# Gap between filled and empty levels and maximum atomic spin moment in point defects in crystals that contain calcium

Below are 14 point defects in crystals that contain calcium. For each, the table gives gap between filled and empty levels and maximum atomic spin moment, calculated with HSE06 in VASP 6.6.1. All structures come from an earlier relaxation with PBEsol.

| crystal | crystal structure | defect | gap between filled and empty levels (eV) | max. spin moment of an atom (μB) |
|---|---|---|---|---|
| CaMg2I6 | – | I vacancy (next to 3 Mg), sheet, cell of 26 atoms | 1.15 | 0.0 |
| Ca2AsCl | P3m1 | Ag-doped, +1.5% biaxial strain in the (0001) plane, cell of 36 atoms | 0.39 | 0.1 |
| Na3CaYSe4 | P-43m | Pb-doped, cell of 36 atoms | 0.80 | 0.1 |
| CaCdMo2O8 | I-4 | Ta-doped, cell of 24 atoms | 0.00 | 0.2 |
| CaMgC2O6 | R-3 | Mg vacancy, cell of 39 atoms | 0.06 | 0.2 |
| Na3Ca2LiI2N2 | Fmmm | Sb-doped, cell of 30 atoms | 1.18 | 0.2 |
| Ca3SiO5 | R3m | As-doped, cell of 27 atoms | 0.00 | 0.4 |
| CaV2O6 | C2/m | W-doped, cell of 27 atoms | 0.71 | 0.5 |
| CaSO4 | P6_222 | S vacancy, cell of 35 atoms | 2.23 | 0.8 |
| Ca6MnN5 | P6_3/mcm | F interstitial, cell of 25 atoms | 1.79 | 2.0 |
| CaVO2 | C2/m | Ti-doped, cell of 32 atoms | 1.46 | 2.5 |
| CaF2 | fluorite | Rh-doped, cell of 24 atoms | 4.40 | 2.6 |
| Ca2Mn3O8 | C2/m | Cr-doped, cell of 26 atoms | 2.76 | 3.0 |
| CaFeP2O7 | P-1 | Ca-on-Fe antisite, cell of 44 atoms | 3.82 | 3.7 |

Of all the crystals here, the Ca-on-Fe antisite in CaFeP2O7 has the largest maximum atomic spin moment. Its value is 3.7 μB. The smallest maximum atomic spin moment is that of the I vacancy in CaMg2I6, 0.0 μB. Gap between filled and empty levels and maximum atomic spin moment tend to move together. Where the gap between filled and empty levels is larger, the maximum atomic spin moment is mostly larger. Not every crystal fits. The I vacancy in CaMg2I6 has a larger gap between filled and empty levels than As-doped Ca3SiO5 (1.15 eV against 0.00 eV), but a smaller maximum atomic spin moment (0.0 μB against 0.4 μB).